**Table of volume per atom, formation energy, minimum direct gap and effective electron mass for crystals that contain germanium**

The table lists the volume per atom, formation energy, minimum direct gap and effective electron mass of 12 crystals that contain germanium, calculated with PBEsol in VASP 6.6.1.

```
crystal	volume per atom (Å³)	formation energy (eV/atom)	minimum direct gap (eV)	electron mass (mₑ)
Si2GeSnO8 (P2)	9.1	-2.19	2.93	0.3
SiGeSn2O8 (Imm2)	10.4	-1.95	1.64	0.2
ZrGe5N8 (R-3m)	10.7	-0.27	0.83	0.2
ZnGeBi2O6 (R3)	12.2	-1.47	3.21	0.7
CdSiGeSnO7 (P1)	12.5	-1.95	2.47	0.3
Cd4Si2GeSnN8 (P1)	13.0	-0.32	1.13	0.2
SiGe5Sn3C9 (P31m)	13.0	0.51	1.81	0.3
ZrGe2SnO6 (Pm)	13.7	-1.88	2.79	0.7
Sr2MgGe2O7 (P-42_1m)	14.7	-2.49	3.73	0.4
GePbTeSe (R3m)	27.3	-0.29	0.40	0.1
GePb2Te3 (P3m1)	30.9	-0.26	0.51	0.1
Ba4GeTe4Se (R3m)	37.5	-1.39	0.73	0.4
```

In most cases, a crystal with a higher formation energy has a smaller minimum direct gap. SiGe5Sn3C9 goes against this: its formation energy is higher than that of Ba4GeTe4Se (0.51 eV/atom against -1.39 eV/atom), yet its minimum direct gap is larger (1.81 eV against 0.73 eV). ZnGeBi2O6 and SiGeSn2O8 are another exception: ZnGeBi2O6 has the higher formation energy (-1.47 eV/atom against -1.95 eV/atom), but its minimum direct gap is larger (3.21 eV against 1.64 eV). SiGe5Sn3C9 tops the table in formation energy with 0.51 eV/atom, while Sr2MgGe2O7 is at the bottom with -2.49 eV/atom.